**Maximum shift of a host atom and density of states near the Fermi level of hydrogen interstitials in crystals that contain antimony**

Each row of the table is one of 13 hydrogen interstitials in crystals that contain antimony, and the columns give the maximum shift of a host atom and density of states near the Fermi level. All values come from calculations with PBEsol, run in VASP 6.6.1.

```
crystal     crystal structure                            defect  max. shift of a host atom (Å)  DOS within 0.4 eV of the Fermi level (states/eV per atom)
Ti3Sb                   Pm-3n  H interstitial, cell of 33 atoms                          0.049                                                       1.42
La2Sb                  I4/mmm  H interstitial, cell of 31 atoms                          0.113                                                       1.07
La5Sb3               P6_3/mcm  H interstitial, cell of 33 atoms                          0.026                                                       0.91
HfTiCuSb3                Pmm2  H interstitial, cell of 25 atoms                          0.081                                                       0.56
AlSb                       P1  H interstitial, cell of 31 atoms                          0.289                                                       0.43
TiSb2                  I4/mcm  H interstitial, cell of 25 atoms                          0.175                                                       0.43
In3Sb2As                P-3m1  H interstitial, cell of 25 atoms                          0.587                                                       0.42
AlInSbAs                  R3m  H interstitial, cell of 29 atoms                          0.336                                                       0.40
Sb                       R-3m  H interstitial, cell of 33 atoms                          0.222                                                       0.28
LaSb                rock salt  H interstitial, cell of 33 atoms                          0.162                                                       0.23
BaCd2Sb2                P-3m1  H interstitial, cell of 31 atoms                          0.242                                                       0.13
Ga2InSbAs2               P3m1  H interstitial, cell of 25 atoms                          0.476                                                       0.12
Ga2SbAs                   R3m  H interstitial, cell of 33 atoms                          0.461                                                       0.11
```

The maximum shift of a host atom ranges from 0.026 Å for the H interstitial in La5Sb3 to 0.587 Å for the H interstitial in In3Sb2As. Looking at the density of states near the Fermi level and the maximum shift of a host atom side by side, one tends to fall as the other rises. Not every pair follows the trend. The H interstitial in AlSb, whose density of states near the Fermi level is higher than that of the H interstitial in LaSb (0.43 states/eV per atom versus 0.23 states/eV per atom), has a maximum shift of a host atom of 0.289 Å, which is larger than the 0.162 Å found for the H interstitial in LaSb. The 4 crystals that contain arsenic have a mean maximum shift of a host atom of 0.465 Å, and the others one of 0.151 Å.